### Calculated bulk modulus and transverse speed of sound of crystals that contain silver

Here we summarize PET-OMAD-S calculations in UPET of the bulk modulus and transverse speed of sound for 7 crystals that contain silver. The column with the mean atomic mass needs no calculation, since it follows from the formula.

```
crystal           bulk modulus (GPa)  mean atomic mass (u)  transverse speed of sound (km/s)
LiLa2Ag3 (R-3m)                   54                   101                             2.092
AlAgSiTeSe3 (P1)                  36                    75                             1.985
K4Ag2AsP (Amm2)                   22                    60                             1.896
Y3InAg2 (P-3m1)                   66                   100                             1.871
Ag5PdSn2 (Pmm2)                  106                   110                             1.768
MgAg2SnTe3S (Cc)                  37                    97                             1.546
Ag2Te (P2_1/c)                    66                   114                             1.364
```

On the whole, a higher bulk modulus goes with a higher mean atomic mass, but not in every case. The trend does not hold for Y3InAg2 and LiLa2Ag3. With 66 GPa against 54 GPa, Y3InAg2 has the higher bulk modulus, and still its mean atomic mass, at 100 u, is lower than that of LiLa2Ag3, at 101 u. The bulk modulus spans from 22 GPa for K4Ag2AsP to 106 GPa for Ag5PdSn2.